Computed formation energy, elastic constant C12 and shear modulus for a set of crystals of two elements

Listed below are 14 crystals of two elements with their formation energy, elastic constant C12 and shear modulus. All values were computed with PET-OMAD-S using UPET.

```
crystal	structure	formation energy (eV/atom)	C12 (GPa)	shear modulus (GPa)
VC	rock salt	-0.5408	132	177
YIn3	Cu3Au type	-0.4928	43	30
MgTe	rock salt	-0.8311	27	31
Ge3Pb	R3m	0.1922	34	19
NbN	WC type	-1.3511	174	187
Mg3Bi2	P-3m1	-0.2417	33	16
Ta3B2	P4/mbm	-0.7248	125	164
ScBe5	P6/mmm	-0.2021	57	97
TaAl3	I4/mmm	-0.3130	114	83
Si13C	R3	0.0425	58	60
RuS2	Pa-3	-0.7150	60	120
TeSe7	Pm-3m	0.0908	49	16
MoGe2	I4/mmm	-0.2435	106	126
PdTe2	CdI2 type	-0.3391	53	28
```

Where the shear modulus is higher, the elastic constant C12 is mostly higher too. Compare MgTe and TeSe7. The shear modulus is higher for MgTe (31 GPa) than for TeSe7 (16 GPa), while the elastic constant C12 is lower for MgTe (27 GPa) than for TeSe7 (49 GPa).